The table lists 6 crystals of space group R3m with their volume per atom, density and maximum zone-centre phonon frequency without LO shift. We calculated these values with CHGNet 0.3.0, using the chgnet package.

```json
[
  {"crystal": "AlBAsN", "volume per atom (Å³)": 13.1, "density (g/cm³)": 4.0, "max. phonon at Γ, no LO shift (cm⁻¹)": 649},
  {"crystal": "CrAgSe2", "volume per atom (Å³)": 21.4, "density (g/cm³)": 6.2, "max. phonon at Γ, no LO shift (cm⁻¹)": 201},
  {"crystal": "InAlSb2", "volume per atom (Å³)": 33.1, "density (g/cm³)": 4.8, "max. phonon at Γ, no LO shift (cm⁻¹)": 199},
  {"crystal": "Zn2TeSe", "volume per atom (Å³)": 26.6, "density (g/cm³)": 5.3, "max. phonon at Γ, no LO shift (cm⁻¹)": 166},
  {"crystal": "Cd2TeSe", "volume per atom (Å³)": 32.9, "density (g/cm³)": 5.5, "max. phonon at Γ, no LO shift (cm⁻¹)": 127},
  {"crystal": "Hg2TeSe", "volume per atom (Å³)": 33.7, "density (g/cm³)": 7.5, "max. phonon at Γ, no LO shift (cm⁻¹)": 102}
]
```

In most cases, the crystals with a higher maximum zone-centre phonon frequency without LO shift have a smaller volume per atom. An exception appears for InAlSb2 and Zn2TeSe. Their maximum zone-centre phonon frequencies without LO shift are 199 cm⁻¹ and 166 cm⁻¹, so the maximum zone-centre phonon frequency without LO shift of InAlSb2 is higher. Their volumes per atom are 33.1 Å³ and 26.6 Å³, so the volume per atom of InAlSb2 is larger. Along the series Zn2TeSe 166 cm⁻¹, Cd2TeSe 127 cm⁻¹, Hg2TeSe 102 cm⁻¹, one element moves down its group. The maximum zone-centre phonon frequency without LO shift falls at each step. At 649 cm⁻¹, AlBAsN shows the highest maximum zone-centre phonon frequency without LO shift of the set. Hg2TeSe shows the lowest, with 102 cm⁻¹.